**Crystals of space group Pna2_1: lattice parameter c and lattice parameter b**

This table contains 8 crystals of space group Pna2_1. Their lattice parameter c and lattice parameter b were not taken from experiment but calculated with r2SCAN in GPAW. The column for the mean atomic mass is derived from the chemical formula of each crystal.

| crystal | c (Å) | b (Å) | mean atomic mass (u) |
|---|---|---|---|
| TiWC | 4.750 | 6.03 | 81.2 |
| VWC | 4.610 | 5.94 | 82.3 |
| LiInSe2 | 6.866 | 8.49 | 69.9 |
| LiAlSe2 | 6.572 | 8.31 | 48.0 |
| ZnSiN2 | 5.025 | 6.25 | 30.4 |
| AlAgO2 | 5.437 | 6.99 | 41.7 |
| WMoC | 4.718 | 6.07 | 97.3 |
| LiGaSe2 | 6.601 | 8.30 | 58.7 |

Among the listed crystals, the lattice parameter b of LiInSe2 is largest and that of VWC is smallest, with 8.49 Å and 5.94 Å respectively. Crystals with a larger lattice parameter b tend to have a larger lattice parameter c as well. An exception to this tendency is LiAlSe2: its lattice parameter b is larger than that of LiGaSe2 (8.31 Å against 8.30 Å), yet its lattice parameter c is smaller (6.572 Å against 6.601 Å). When the table is divided into the 3 crystals that contain selenium and the rest, mean values of the lattice parameter b of 8.37 Å and 6.26 Å are found. The series LiAlSe2 8.31 Å, LiGaSe2 8.30 Å, LiInSe2 8.49 Å differs only in one element, taken from successive periods of the same group. The lattice parameter b changes direction along the series.